The following table gathers calculated values of the transverse speed of sound, elastic constant C33 and longitudinal speed of sound for 8 crystals of space group P-4m2. All of them come from PET-MAD-S 1.6 calculations carried out in UPET 0.3.1.

\begin{tabular}{lrrr}
\hline
crystal & transverse speed of sound (km/s) & C33 (GPa) & longitudinal speed of sound (km/s) \\
\hline
MgHgSe2 & 1.7 & 54.9 & 3.439 \\
SiSn2Pb & 1.8 & 59.0 & 3.420 \\
GaInBiAs & 1.9 & 68.5 & 3.502 \\
In4Sb3N & 1.9 & 73.5 & 3.737 \\
Ga2SbAs & 2.5 & 87.9 & 4.354 \\
Ge3C & 3.3 & 180.7 & 5.715 \\
Ca3Hf3Ge2C2 & 3.0 & 197.5 & 4.999 \\
Si3C & 5.3 & 273.4 & 9.154 \\
\hline
\end{tabular}

Of the crystals in the table, Si3C has the highest elastic constant C33, at 273.4 GPa, and MgHgSe2 the lowest, at 54.9 GPa. On the whole, the transverse speed of sound is higher in crystals whose elastic constant C33 is higher, although not in every case.

The tendency breaks down for Ca3Hf3Ge2C2 and Ge3C: Ca3Hf3Ge2C2 has the higher elastic constant C33 of the two (197.5 GPa against 180.7 GPa), yet its transverse speed of sound (3.0 km/s) is lower than that of Ge3C (3.3 km/s). A useful split is between the 3 crystals that contain carbon and the others. The mean elastic constant C33 is 217.2 GPa for the former and 68.8 GPa for the latter.